## Results for crystals of four elements, formation energy and volume per atom

For 8 crystals of four elements, the formation energy and volume per atom were computed with PET-OMat-S in UPET 0.3.1. The table shows them.

```
crystal      structure  formation energy (eV/atom)  volume per atom (Å³)
CoCu4Ag2Rh      P4/nmm                       0.213                13.573
Al2In3As2P3         Cm                      -0.355                25.057
Sn4TeSe2S         Pmmm                      -0.382                28.302
Cu2ZnSnSe4         I-4                      -0.393                23.880
Zn4Hg4SeS7        P3m1                      -0.425                23.908
Cr3AlCd2S8        R-3m                      -0.777                19.672
Zn4Be4SeS7        P3m1                      -0.857                17.723
LiLu4AlS8        F-43m                      -1.808                22.810
```

For this set, the formation energy and the volume per atom appear unrelated. The volume per atom ranges from 13.573 Å³ for CoCu4Ag2Rh to 28.302 Å³ for Sn4TeSe2S.